## Results for crystals with the rock-salt structure: density and lattice parameter a

The table lists the density and lattice parameter a of 9 crystals with the rock-salt structure, calculated with B3LYP in VASP 6.6.1. Unlike the other columns, the mean atomic mass was obtained from the formula alone.

| crystal | mean atomic mass (u) | density (g/cm³) | a (Å) |
|---|---|---|---|
| PbSe | 143.09 | 7.63 | 6.29 |
| InP | 72.90 | 5.55 | 5.59 |
| ZrB | 51.02 | 5.63 | 4.94 |
| BaS | 84.70 | 4.05 | 6.52 |
| PtSe | 137.03 | 11.86 | 5.35 |
| MnO | 35.47 | 5.17 | 4.50 |
| InTe | 121.21 | 6.29 | 6.35 |
| ScS | 38.51 | 3.52 | 5.26 |
| CdS | 72.23 | 5.58 | 5.56 |

BaS had the largest lattice parameter a in the table (6.52 Å), and MnO had the smallest lattice parameter a (4.50 Å). As a tendency, the mean atomic mass was higher for crystals with a larger lattice parameter a. One exception was InP: its lattice parameter a was larger than that of PtSe (5.59 Å against 5.35 Å), yet its mean atomic mass was lower (72.90 u against 137.03 u).